The table below lists the density, volume per atom and density of states near the Fermi level of 7 crystals that contain germanium, all calculated with r2SCAN in GPAW 26.7.0.

| crystal | structure | density (g/cm³) | volume per atom (Å³) | DOS within 0.2 eV of the Fermi level (states/eV per atom) |
|---|---|---|---|---|
| Ga5GeSn2 | P3m1 | 5.67 | 24.10 | 0.40 |
| Ge2Sn | P3m1 | 5.46 | 26.75 | 0.04 |
| NbMoSi2Ge2 | F222 | 7.23 | 14.93 | 0.43 |
| ZrTiGe2 | P-6m2 | 6.27 | 18.84 | 0.21 |
| TaPdGe | P4/nmm | 11.80 | 16.88 | 0.62 |
| Ni4Si3Ge | R3 | 7.02 | 11.58 | 0.32 |
| Si3Ge3SnC | P3m1 | 4.50 | 19.98 | 0.04 |

On the whole, the density and the density of states near the Fermi level go up together: a higher density tends to come with a higher density of states near the Fermi level. ZrTiGe2 and Ga5GeSn2 go the other way. Although the density of ZrTiGe2 (6.27 g/cm³) is higher than that of Ga5GeSn2 (5.67 g/cm³), the density of states near the Fermi level of ZrTiGe2 (0.21 states/eV per atom) is lower than that of Ga5GeSn2 (0.40 states/eV per atom).